### Results for crystals of space group R3m that contain phosphorus, band gap and volume per atom

Here are calculated values for 12 crystals of space group R3m that contain phosphorus, covering band gap and volume per atom, obtained with r2SCAN using VASP. The mean atomic mass is included for reference and follows from the formula, not from any calculation.

```
crystal	mean atomic mass (u)	band gap (eV)	volume per atom (Å³)
K4CdAsP	53.5	1.1	37.254
K4HgAsP	66.1	1.2	36.943
K4ZnAsP	46.8	1.2	35.275
In7Sb3P4	92.4	0.0	29.633
AlInSbP	73.6	0.5	27.485
Al7As5P2	44.7	1.7	22.157
AlSiP	28.7	1.4	20.460
Al2Ga3P5	41.8	1.8	20.328
Ga5As2P2N	57.4	0.0	19.415
Al2PN	24.7	0.0	14.976
B2AsP	31.9	1.2	12.663
Fe3PO7	28.2	1.2	11.720
```

There is a general tendency for the mean atomic mass to be higher where the volume per atom is larger, with some exceptions. One pair that goes against the trend is K4CdAsP and In7Sb3P4. The volume per atom is 37.254 Å³ for K4CdAsP and 29.633 Å³ for In7Sb3P4, while the mean atomic mass is 53.5 u and 92.4 u, so the mean atomic mass of K4CdAsP is lower despite its larger volume per atom. K4CdAsP has the largest volume per atom in the table at 37.254 Å³, while Fe3PO7 has the smallest at 11.720 Å³. The 3 crystals that contain potassium have a mean volume per atom of 36.491 Å³, against 19.871 Å³ for the rest. The series K4ZnAsP 35.275 Å³, K4CdAsP 37.254 Å³, K4HgAsP 36.943 Å³ changes only one element, moving down a group, but the volume per atom does not follow a single direction.